# Calculated mean nearest-neighbour distance, Poisson's ratio and bulk modulus of crystals that contain nitrogen

The table lists the calculated mean nearest-neighbour distance, Poisson's ratio and bulk modulus of 6 crystals that contain nitrogen, obtained with WC in GPAW.

```
crystal	structure	mean nearest-neighbour distance (Å)	Poisson's ratio	bulk modulus (GPa)
Al3P2N	P3m1	2.1334	0.3006	102.9
Cu2CN2	I4/mmm	1.5843	0.4014	116.4
ScN	zinc blende	2.0953	0.3652	149.4
InN	rock salt	2.3235	0.2564	180.4
ScN	rock salt	2.2334	0.1887	214.5
GaN	rock salt	2.1235	0.2215	251.5
```

In the table, the highest Poisson's ratio belongs to Cu2CN2 (0.4014) and the lowest Poisson's ratio to ScN (rock salt) (0.1887). The crystals with a higher Poisson's ratio mostly have a lower bulk modulus. Compared with Al3P2N, Cu2CN2 has the higher Poisson's ratio (0.4014 against 0.3006), yet its bulk modulus is higher, at 116.4 GPa against 102.9 GPa.